## Density of states near the Fermi level and substitution energy for a set of point defects in crystals that contain strontium

The density of states near the Fermi level and substitution energy of 11 point defects in crystals that contain strontium were obtained from PBE calculations run in VASP, and the results are tabulated here.

| crystal | crystal structure | defect | DOS within 0.4 eV of the Fermi level (states/eV per atom) | substitution energy (eV) |
|---|---|---|---|---|
| SrGa2H2 | P-3m1 | Zr-doped, cell of 40 atoms | 0.15 | 2.703 |
| BaSrSi4 | P-3m1 | Bi-doped, cell of 24 atoms | 0.28 | 0.734 |
| Sr3CrN3 | P6_3/m | Ni-doped, cell of 28 atoms | 0.30 | 2.502 |
| Sr2MgReO6 | Fm-3m | S-doped, cell of 40 atoms | 0.30 | 3.806 |
| SrCa2Cu3O6 | Cmmm | N-doped, cell of 24 atoms | 0.33 | 4.397 |
| BaSrPd4As4 | C2/m | Sb-doped, cell of 30 atoms | 0.45 | 0.014 |
| Sr2GaIn2Pb | P3m1 | Al-doped, cell of 24 atoms | 0.46 | 0.284 |
| BaSrRu2O6 | Amm2 | N-doped, cell of 30 atoms | 0.53 | 2.079 |
| SrPt2 | cubic Laves | Ba-doped, cell of 24 atoms | 0.56 | 0.288 |
| SrCo2As2 | I4/mmm | Ni-doped, cell of 25 atoms | 0.72 | -0.065 |
| SrIr2 | cubic Laves | Ni-doped, cell of 24 atoms | 0.97 | 0.134 |

Where the density of states near the Fermi level was higher, the substitution energy was usually lower. One counterexample was N-doped SrCa2Cu3O6, whose density of states near the Fermi level of 0.33 states/eV per atom was higher than that of Bi-doped BaSrSi4, at 0.28 states/eV per atom. Its substitution energy, 4.397 eV, was nevertheless higher than the 0.734 eV found for Bi-doped BaSrSi4.

The values for Ba-doped SrPt2 and Sb-doped BaSrPd4As4 did not follow the tendency either. The density of states near the Fermi level was 0.56 states/eV per atom for Ba-doped SrPt2 and 0.45 states/eV per atom for Sb-doped BaSrPd4As4, so it was higher for Ba-doped SrPt2, and yet the substitution energy of Ba-doped SrPt2, at 0.288 eV, was higher than the 0.014 eV of Sb-doped BaSrPd4As4. A mean substitution energy of 3.427 eV was found for the 3 crystals that contain oxygen, compared with 0.824 eV for the remaining ones.

Energies of the defects, all neutral, were given for atoms exchanged with the pure elements.